## A look at minimum direct gaps in crystals that contain strontium

Calculations with vdW-DF-cx, run in SIESTA 5.4.2, supplied the minimum direct gaps of the 9 crystals that contain strontium collected in the table below. Before these calculations, the crystal structures had been relaxed with a different method, PBE. The mean atomic mass does not come from the calculations at all but simply from the composition in the formula.

| crystal | structure | minimum direct gap (eV) | mean atomic mass (u) |
|---|---|---|---|
| SrPbO3 | I4/mcm | 0.2 | 68.56 |
| SrHfO3 | cubic perovskite | 4.0 | 62.82 |
| Ba2SrSn3O9 | P4/mmm | 0.8 | 57.49 |
| Sr2CaHf2O7 | I4mm | 3.8 | 57.02 |
| Sr2HfSnO6 | P4/mmm | 2.6 | 56.84 |
| SrSnO3 | Imma | 1.5 | 50.87 |
| SrZrO3 | Imma | 3.6 | 45.37 |
| Ba2SrTi3O9 | Amm2 | 2.6 | 43.32 |
| Sr4VAlO8 | C2/m | 1.3 | 39.74 |

No consistent relation between the mean atomic mass and the minimum direct gap emerges from these values. Although Ba2SrSn3O9 and Sr2CaHf2O7 share almost the same mean atomic mass, namely 57.49 u and 57.02 u, they differ markedly in minimum direct gap, with 0.8 eV and 3.8 eV.